The table below lists the maximum gap near the Fermi level and defect formation energy of 10 point defects in crystals that contain tin. All values were calculated with PBEsol in VASP 6.6.1.

```
crystal    crystal structure                                             defect  max. gap near the Fermi level (eV)  defect formation energy (eV)
GeSn5N8                F-43m  Ge-on-Sn antisite (4-fold site), cell of 28 atoms                                0.30                         −0.01
MgZnSnO4                Imma                Zn-on-Mg antisite, cell of 28 atoms                                1.29                          2.56
Si7SnC8                   Cm         Si vacancy (site 2 of 7), cell of 31 atoms                                1.05                          7.41
Mg2SiSnO6                 R3                   O interstitial, cell of 41 atoms                                2.93                          2.22
SnO2                    Pbca                  Sn interstitial, cell of 49 atoms                                0.62                          4.35
MgCdSn2O6                 R3                       Mg vacancy, cell of 39 atoms                                1.76                          9.31
Si5Ge6Sn                  Cm  Sn-on-Si antisite (site 4 of 5), cell of 36 atoms                                0.27                          0.16
Si5Ge7Sn2               Imm2                Si-on-Sn antisite, cell of 28 atoms                                0.26                         −0.10
Mg2SiSnN4                I-4                Mg-on-Sn antisite, cell of 32 atoms                                2.02                          2.07
GeSn3O8                 P2/m  Ge-on-Sn antisite (site 1 of 2), cell of 24 atoms                                0.56                          0.30
```

The Mg vacancy in MgCdSn2O6 has the highest defect formation energy in the table (9.31 eV), while the lowest defect formation energy belongs to the Si-on-Sn antisite in Si5Ge7Sn2 (−0.10 eV). On the whole, the maximum gap near the Fermi level tends to be larger where the defect formation energy is higher.

The Si vacancy in Si7SnC8 and the O interstitial in Mg2SiSnO6 go against this tendency. The Si vacancy in Si7SnC8 has the higher defect formation energy of the two (7.41 eV against 2.22 eV), but its maximum gap near the Fermi level (1.05 eV) is smaller than that of the O interstitial in Mg2SiSnO6 (2.93 eV). Another case that does not fit is the comparison of the Sn interstitial in SnO2 with the Mg-on-Sn antisite in Mg2SiSnN4. Here the Sn interstitial in SnO2 reaches a higher defect formation energy of 4.35 eV, compared with 2.07 eV for the Mg-on-Sn antisite in Mg2SiSnN4, and yet its maximum gap near the Fermi level of 0.62 eV is smaller than the 2.02 eV of the Mg-on-Sn antisite in Mg2SiSnN4. A mean defect formation energy of 0.09 eV is found for the 4 crystals that contain germanium, while the other crystals have a mean of 4.65 eV.

The defects are neutral, and their energies are given for atoms exchanged with the pure elements.